# Calculated lattice parameter c and lattice parameter b for crystals of space group Cm that contain arsenic

The following table gives calculated values of lattice parameter c and lattice parameter b for 7 crystals of space group Cm that contain arsenic. All calculations used AM05 and were run in VASP.

| crystal | c (Å) | b (Å) |
|---|---|---|
| Ta2AsP | 6.7463 | 3.36 |
| TaNbAsP | 6.7650 | 3.37 |
| Nb2AsP | 6.7957 | 3.38 |
| GaAlAs2 | 6.5877 | 4.01 |
| Ga3InSb2AsP | 7.2796 | 4.21 |
| AlGa2InSb2AsP | 7.2851 | 4.21 |
| Al3InSb2AsP | 7.3000 | 4.22 |

At one end of the lattice parameter c range stands Al3InSb2AsP with 7.3000 Å. At the other end stands GaAlAs2 with 6.5877 Å. As a rule, though not without exception, a crystal with a larger lattice parameter b also has a larger lattice parameter c. The trend does not hold for every pair. GaAlAs2 has the larger lattice parameter b (4.01 Å against 3.37 Å), yet its lattice parameter c is smaller than that of TaNbAsP (6.5877 Å against 6.7650 Å). The mean lattice parameter c is 7.2882 Å over the 3 crystals that contain indium and 6.7237 Å over the rest.